We ran r2SCAN calculations in the unnamed code for 8 crystals of space group C2/m that contain oxygen. The table shows the resulting density, mean nearest-neighbour distance and band gap. No calculation is needed for the mean atomic mass. The formula gives it.

```json
[
  {"crystal": "Cd5HgO6", "density (g/cm³)": 8.97, "mean nearest-neighbour distance (Å)": 2.33, "mean atomic mass (u)": 72, "band gap (eV)": 0.000},
  {"crystal": "HfNb2WO8", "density (g/cm³)": 7.90, "mean nearest-neighbour distance (Å)": 2.01, "mean atomic mass (u)": 56, "band gap (eV)": 0.000},
  {"crystal": "In2Ag3BiO6", "density (g/cm³)": 7.50, "mean nearest-neighbour distance (Å)": 2.12, "mean atomic mass (u)": 72, "band gap (eV)": 2.136},
  {"crystal": "CsTlO", "density (g/cm³)": 6.84, "mean nearest-neighbour distance (Å)": 2.54, "mean atomic mass (u)": 118, "band gap (eV)": 1.792},
  {"crystal": "ZnGeO3", "density (g/cm³)": 5.90, "mean nearest-neighbour distance (Å)": 1.85, "mean atomic mass (u)": 37, "band gap (eV)": 2.244},
  {"crystal": "Li3Ag5O4", "density (g/cm³)": 5.86, "mean nearest-neighbour distance (Å)": 1.91, "mean atomic mass (u)": 52, "band gap (eV)": 1.109},
  {"crystal": "Li3InCo2O6", "density (g/cm³)": 5.41, "mean nearest-neighbour distance (Å)": 1.97, "mean atomic mass (u)": 29, "band gap (eV)": 1.903},
  {"crystal": "NaNiO2", "density (g/cm³)": 4.83, "mean nearest-neighbour distance (Å)": 2.00, "mean atomic mass (u)": 28, "band gap (eV)": 0.519}
]
```

Compare the mean atomic mass and mean nearest-neighbour distance columns. Mostly, where the mean atomic mass is higher, the mean nearest-neighbour distance is larger too. Not all crystals follow it. ZnGeO3 has a higher mean atomic mass than NaNiO2, 37 u versus 28 u. Its mean nearest-neighbour distance, however, is smaller: 1.85 Å versus 2.00 Å. Some of these crystals are known only on paper. These calculations do not tell us which ones can be made.